PBEsol calculations in SIESTA give the density of states near the Fermi level and work function shown below for 12 films that contain nickel.

| crystal | crystal structure | film | DOS within 0.2 eV of the Fermi level (states/eV per atom) | work function (eV) |
|---|---|---|---|---|
| Li2InNi(110) | F-43m | 6.5 Å | 0.57 | 3.5 |
| Fe3CoNi3(100) | Imm2 | 6.2 Å | 1.16 | 3.9 |
| Ni3Bi4(001) | C2/m | 5.4 Å | 0.55 | 3.9 |
| Ti2Co2NiSi4(11-20) | P3m1 | 7.5 Å | 0.71 | 4.1 |
| MnFeNi2(100) | I-4m2 | 5.2 Å | 1.06 | 4.2 |
| Ni2SiGe(010) | Pmc2_1 | 11.3 Å | 0.48 | 4.2 |
| Ni3Sb4(001) | C2/m | 5.2 Å | 0.47 | 4.4 |
| NiSi2(111) | – | 9 Å, Si at the surface | 0.34 | 4.5 |
| GaNi2As(100) | Pmn2_1 | 6.9 Å | 0.52 | 4.6 |
| FeNi3Pd(100) | – | 7 Å, Pd at the surface | 1.27 | 4.8 |
| NiMoP2(11-20) | P6_3/mmc | 5.0 Å | 0.39 | 4.8 |
| Ni3Pt2Mo5(101) | – | 11 Å, Pt at the surface | 1.04 | 4.9 |

Across these crystals, the work function says little about the density of states near the Fermi level.